### Crystals of space group Amm2: bulk modulus and Young's modulus

For this exercise we computed the bulk modulus and Young's modulus of 11 crystals of space group Amm2 with PET-MAD-S 1.6, using UPET, and collected the results in the following table.

```
crystal	bulk modulus (GPa)	Young's modulus (GPa)
Ca2ZnAg	35.6	41.2
Al3GaSb3P	56.6	77.8
AlGa3Sb2As2	56.7	86.0
Al4SbAsP2	67.1	96.7
La3Ga2InPt3	79.8	79.9
AlB3Sb2P2	104.6	178.6
ZrMoSi3Ge	143.8	245.5
AlB3P2N2	164.0	231.2
Si3PbC4	168.8	297.1
TaAlRu	195.9	219.4
Zr2HfTi2NbN6	223.5	290.7
```

As a rule, though not without exceptions, the crystals whose Young's modulus is higher are also those whose bulk modulus is higher. You can see an exception in ZrMoSi3Ge and TaAlRu: ZrMoSi3Ge has the higher Young's modulus of the two, 245.5 GPa compared with 219.4 GPa, and still its bulk modulus (143.8 GPa) is lower than that of TaAlRu (195.9 GPa). Averaged over the 3 crystals that contain gallium, the Young's modulus comes to 81.2 GPa, compared with 200.1 GPa for the rest of the table. Of all the crystals here, Si3PbC4 has the highest Young's modulus (297.1 GPa), while Ca2ZnAg has the lowest (41.2 GPa).